For 7 point defects in crystals that contain phosphorus I have put together the maximum shift of a host atom, defect formation energy and outward shift of the neighbours below. None of these numbers are measured. They come from PBEsol calculations run in VASP.

| crystal | crystal structure | defect | max. shift of a host atom (Å) | defect formation energy (eV) | mean outward shift of neighbours (Å) |
|---|---|---|---|---|---|
| Bi4P2Te5Se | P3m1 | Te vacancy (site 2 of 5), cell of 35 atoms | 0.24 | 1.32 | -0.211 |
| Ga2AsP | R3m | Ga-on-P antisite, cell of 28 atoms | 0.09 | 2.34 | 0.052 |
| Ga3AsP2 | Imm2 | Ga-on-As antisite, cell of 30 atoms | 0.11 | 2.26 | -0.009 |
| NiSi3P4 | Fmm2 | P-on-Ni antisite, +0.75% biaxial strain in the (110) plane, cell of 32 atoms | 0.96 | 3.70 | 0.191 |
| In4Sb2AsP | R3m | P-on-As antisite, cell of 32 atoms | 0.08 | 0.11 | -0.060 |
| AlGaIn2P4 | R3m | Ga-on-Al antisite, cell of 32 atoms | 0.00 | 0.38 | -0.001 |
| Al2In4Sb5P | P3m1 | Al-on-In antisite (site 1 of 4), cell of 36 atoms | 0.13 | -0.33 | -0.131 |

The outward shift of the neighbours is largest for the P-on-Ni antisite in NiSi3P4 (0.191 Å) and smallest for the Te vacancy in Bi4P2Te5Se (-0.211 Å). As a rough guide, the crystals whose defect formation energy is higher are mostly also the ones whose outward shift of the neighbours is larger. The tendency does not hold for the Te vacancy in Bi4P2Te5Se and the P-on-As antisite in In4Sb2AsP. Although the Te vacancy in Bi4P2Te5Se has a higher defect formation energy (1.32 eV against 0.11 eV), its outward shift of the neighbours (-0.211 Å) is smaller than that of the P-on-As antisite in In4Sb2AsP (-0.060 Å).